### Refractive indices: values for crystals of three elements

The following entries cover 8 crystals of three elements. Their refractive indices are calculated values, obtained with AM05 in VASP. Before these calculations, the structures were relaxed with PBE. The column of mean atomic mass is fixed by the formula of each crystal and is not a computed result.

| crystal | mean atomic mass (u) | long-wavelength refractive index |
|---|---|---|
| Na3SbS4 (I-43m) | 39.87 | 2.17 |
| ScGa2N3 (P6_3mc) | 37.74 | 2.53 |
| AlGa2N3 (P6_3mc) | 34.74 | 2.33 |
| Ge2SiN4 (I-42d) | 32.77 | 2.32 |
| KZnF3 (cubic perovskite) | 32.29 | 1.54 |
| GaAlN2 (P3m1) | 31.18 | 2.27 |
| ScAlN2 (P3m1) | 24.99 | 2.43 |
| AlBN2 (P3m1) | 16.45 | 2.22 |

No crystal in the table exceeds the refractive index of ScGa2N3, which is 2.53, and none falls below that of KZnF3, which is 1.54. Sorting the crystals by mean atomic mass leaves the refractive index without any clear pattern. Ge2SiN4 and KZnF3 have almost the same mean atomic mass (32.77 u and 32.29 u), but their refractive indices differ clearly: 2.32 against 1.54.